**Films that contain caesium: band gap and electron affinity**

For 6 films that contain caesium, we calculated the band gap and electron affinity with PBEsol, running SIESTA. Here is what came out. All geometries come from an earlier relaxation with PBE.

| crystal | crystal structure | film | band gap (eV) | electron affinity (eV) |
|---|---|---|---|---|
| CsMgCl3(11-20) | P6_3/mmc | 7.5 Å | 5.246 | 1.397 |
| CsGaS2(001) | C2/c | 5.5 Å | 3.064 | 1.650 |
| CsTlICl(110) | P4mm | 14.1 Å | 3.058 | 1.905 |
| CsKPtBr3Cl3(11-20) | R3m | 11.2 Å | 1.500 | 4.993 |
| Cs2PtI3Cl3(11-20) | R3m | 16.1 Å | 1.069 | 4.666 |
| CsNaAu2(110) | P4/mmm | 5.6 Å | 0.295 | 2.788 |

The band gap ranges from 0.295 eV for CsNaAu2(110) up to 5.246 eV for CsMgCl3(11-20). Where the band gap is larger, the electron affinity is usually smaller. Compare CsKPtBr3Cl3(11-20) with CsNaAu2(110). The band gap is larger for CsKPtBr3Cl3(11-20) (1.500 eV against 0.295 eV), but the electron affinity of CsKPtBr3Cl3(11-20) is larger (4.993 eV against 2.788 eV).